For 10 crystals that contain bismuth, the formation energy, elastic constant C44 and bulk modulus were calculated in SevenNet at the SevenNet-0+D3(BJ) level and are listed below.

| crystal | formation energy (eV/atom) | C44 (GPa) | bulk modulus (GPa) |
|---|---|---|---|
| GaInBi2O6 (P-6m2) | −1.51 | 60.8 | 142.9 |
| BiSbTeSe2 (R3m) | −0.29 | 19.1 | 45.0 |
| Cs4TaBiF12 (P-3m1) | −2.94 | 4.7 | 13.4 |
| BiSbTeSe2 (R-3m) | −0.29 | 16.1 | 43.0 |
| Bi4Sb2Te5Se (P3m1) | −0.22 | 17.9 | 40.7 |
| Al4BiSb3 (P-4m2) | −0.03 | 19.6 | 52.8 |
| NaHf2BiO6 (P4/mmm) | −2.69 | 51.4 | 168.5 |
| BiSb3Te3Se3 (R3m) | −0.26 | 12.2 | 42.8 |
| In2BiSb (P-4m2) | 0.04 | 12.9 | 38.9 |
| BiSbTe2Se (R3m) | −0.23 | 12.9 | 40.3 |

Elastic constant C44 ranges from 4.7 GPa for Cs4TaBiF12 up to 60.8 GPa for GaInBi2O6. As a general tendency, a higher bulk modulus goes with a higher elastic constant C44 in this table. One exception: BiSb3Te3Se3 has the higher bulk modulus (42.8 GPa against 38.9 GPa for In2BiSb), yet its elastic constant C44 (12.2 GPa) is lower than that of In2BiSb (12.9 GPa). Averaged over the 7 crystals that contain antimony, the elastic constant C44 is 15.8 GPa, against 39.0 GPa for the rest.